Table of mean nearest-neighbour distance and work function for films with (100) faces

The table lists the mean nearest-neighbour distance and work function of 13 films with (100) faces. I calculated all values with PBEsol in VASP 6.6.1.

| crystal | crystal structure | film | mean nearest-neighbour distance (Å) | work function (eV) |
|---|---|---|---|---|
| RhIr3(100) | I4/mmm | 3.8 Å | 2.57 | 5.7 |
| PdIrGe(100) | P4/nmm | 5.8 Å | 2.46 | 5.0 |
| Ca4Bi2O(100) | I4/mmm | 7.1 Å | 2.68 | 3.5 |
| Si3GeC2(100) | I-4m2 | 9.8 Å | 1.96 | 4.5 |
| TaW(100) | C2/m | 11.2 Å | 2.69 | 4.1 |
| SnPb4Se5(100) | I4/mmm | 6.4 Å | 2.85 | 4.1 |
| Zr3Ga2(100) | P4/mbm | 7.3 Å | 2.70 | 3.8 |
| HfTiSi3Ge(100) | C2 | 4.3 Å | 2.47 | 4.3 |
| Al6In(100) | – | 14 Å, Al at the surface | 2.78 | 4.0 |
| NiRuSiGe(100) | P2_1 | 9.3 Å | 2.35 | 4.4 |
| CaMnZn2(100) | P4/nmm | 4.0 Å | 2.67 | 2.7 |
| ZrTiPt2Si2(100) | Pmn2_1 | 3.8 Å | 2.52 | 4.4 |
| IrWO4(100) | Cmmm | 9.8 Å | 1.94 | 5.5 |

The largest work function in the table belongs to RhIr3(100) (5.7 eV), the smallest to CaMnZn2(100) (2.7 eV). The work function and the mean nearest-neighbour distance tend to move in opposite directions in this set. The tendency does not hold for SnPb4Se5(100) and CaMnZn2(100). With 4.1 eV against 2.7 eV, SnPb4Se5(100) has the larger work function, but its mean nearest-neighbour distance, 2.85 Å, is larger than that of CaMnZn2(100), 2.67 Å. The mean work function is 5.4 eV for the 3 crystals that contain iridium and 4.0 eV for all other crystals in the table.